# Densities of states near the Fermi level calculated for crystals that contain germanium

Using FLEUR MaX-R8.1 with LDA, we computed the densities of states near the Fermi level of 8 crystals that contain germanium, and the table reports the results. The calculations start from structures that had been relaxed with r2SCAN. Only the mean atomic mass is not a computed quantity here, as it is determined by the formula.

| crystal | structure | DOS within 0.2 eV of the Fermi level (states/eV per atom) | mean atomic mass (u) |
|---|---|---|---|
| Ni2Ge | P6_3/mmc | 0.61 | 63 |
| WMoSi3Ge | Amm2 | 0.10 | 73 |
| NiPtGe | P4/nmm | 0.17 | 109 |
| SrPtGe3 | I4mm | 0.33 | 100 |
| PtGe2 | Pnnm | 0.36 | 113 |
| Si4GeC3 | P-43m | 0.13 | 28 |
| V3Ge | Pm-3n | 1.58 | 56 |
| NiIrSiGe | Pmc2_1 | 0.33 | 88 |

Of all entries, V3Ge shows the highest density of states near the Fermi level and WMoSi3Ge the lowest, at 1.58 states/eV per atom and 0.10 states/eV per atom respectively. No systematic connection between the mean atomic mass and the density of states near the Fermi level is apparent in these results. Taking only the 3 crystals that contain silicon, the mean density of states near the Fermi level comes to 0.19 states/eV per atom. Over all other entries it is 0.61 states/eV per atom.